## Point defects in crystals that contain nickel, calculated distance to the site's neighbours and change in volume per atom

The table below lists the distance to the site's neighbours and change in volume per atom of 11 point defects in crystals that contain nickel, calculated with CHGNet 0.3.0 in the chgnet package.

| crystal | crystal structure | defect | mean distance to neighbours (Å) | change in volume (%) |
|---|---|---|---|---|
| ThNi2P2 | P4/nmm | 12.5% Ba | 3.189 | 1.32 |
| HfNi2Si2 | I4/mmm | Ta-doped, cell of 45 atoms | 2.962 | -0.40 |
| NiRuMo6 | Pm-3 | Mn-doped, cell of 32 atoms | 2.755 | 0.03 |
| NiPdSi2 | Pmm2 | 12.5% C | 2.593 | -0.43 |
| Mn2Fe2CoNi11 | Pmmm | Cr-doped, cell of 32 atoms | 2.477 | -0.17 |
| Ni3PtSi4 | Pm | 16.7% Co, −1.2% biaxial strain in the (010) plane | 2.474 | -0.38 |
| Ni2Ge | Pnma | 25% Si | 2.455 | -1.85 |
| CoNiSi | half-Heusler | Al-doped, cell of 24 atoms | 2.449 | 1.28 |
| Ni2B | I4/mcm | 25% S | 2.235 | 7.91 |
| HfTiNi2O6 | R3 | Cr-doped, cell of 40 atoms | 2.061 | 0.23 |
| Ta2NiO6 | P4_2/mnm | 12.5% Cr | 2.047 | -0.13 |

The distance to the site's neighbours and the change in volume per atom appeared unrelated for this set. Of all entries, Ni2B with 25% S had the largest change in volume per atom (7.91 %) and Ni2Ge with 25% Si the smallest (-1.85 %).